### Films with (100) faces that contain oxygen: calculated ionisation energy, band gap and electron affinity

What follows is a table of 9 films with (100) faces that contain oxygen with their ionisation energy, band gap and electron affinity. None of the values is measured. All were calculated at the HSE06@PBE level using GPAW 26.7.0. The structures used here were not relaxed with the same method. They had been relaxed earlier with PBEsol.

```
crystal         crystal structure                    film  ionisation energy (eV)  band gap (eV)  electron affinity (eV)
SiO2(100)                P4_32_12                   7.6 Å                     9.4            7.6                   1.823
CaLi2SiO4(100)              I-42m                  12.6 Å                     8.2            5.6                   2.577
Li2GeO3(100)               Cmc2_1                   9.6 Å                     7.6            5.6                   1.996
Sr2ZrHfO6(100)               I4/m                   8.6 Å                     7.1            5.3                   1.849
CaLi2GeO4(100)              I-42m                   7.7 Å                     8.4            5.2                   3.226
Y2O3(100)                       –  11 Å, O at the surface                     6.4            5.0                   1.391
SiGeO4(100)                  Cmmm                  12.1 Å                     9.4            4.8                   4.647
HfGeO4(100)                  Cmmm                  13.1 Å                     9.2            2.9                   6.259
CsRbO2(100)                  Imm2                   8.4 Å                     3.2            2.4                   0.812
```

There is a tendency here: where the ionisation energy is higher, the electron affinity is mostly larger as well. SiO2(100) does not fit this tendency: its ionisation energy is higher than that of CaLi2SiO4(100) (9.4 eV against 8.2 eV), yet its electron affinity is smaller (1.823 eV against 2.577 eV). If we separate out the 4 crystals that contain germanium, their mean electron affinity is 4.032 eV, against 1.690 eV for the rest. Of all the crystals listed, HfGeO4(100) has the largest electron affinity (6.259 eV) and CsRbO2(100) the smallest (0.812 eV).